Effective electron masses of crystals that contain silicon

For 10 crystals that contain silicon, effective electron masses were computed. The method was rSCAN, and the program was VASP. The table shows the results. The crystal structures were relaxed beforehand with PBEsol, a different method. The mean atomic mass is not a calculated result. It follows from the formula.

```
crystal,electron mass (mₑ),mean atomic mass (u)
SiGe (R3m),0.264,50.4
Si5Sn (I-4m2),0.288,43.2
SiSn3O8 (Immm),0.242,42.7
In2SiGeO7 (Cm),0.319,40.2
SiGe3O8 (P2/m),0.301,31.2
SiGeO4 (C2),0.605,27.5
Si2GeN4 (P2_1/m),0.405,26.4
Si7SnC8 (R3m),0.454,25.7
TiSiO4 (F-43m),3.972,23.3
CaLiSiHO4 (P2_1),0.501,17.5
```

The effective electron mass is largest for TiSiO4 (3.972 mₑ) and smallest for SiSn3O8 (0.242 mₑ). Where the mean atomic mass is higher, the effective electron mass is mostly smaller. Compare SiGeO4 and Si7SnC8. For SiGeO4, the mean atomic mass is 27.5 u, for Si7SnC8 it is 25.7 u. So the mean atomic mass of SiGeO4 is higher. But the effective electron mass of SiGeO4, 0.605 mₑ, is larger than that of Si7SnC8, 0.454 mₑ.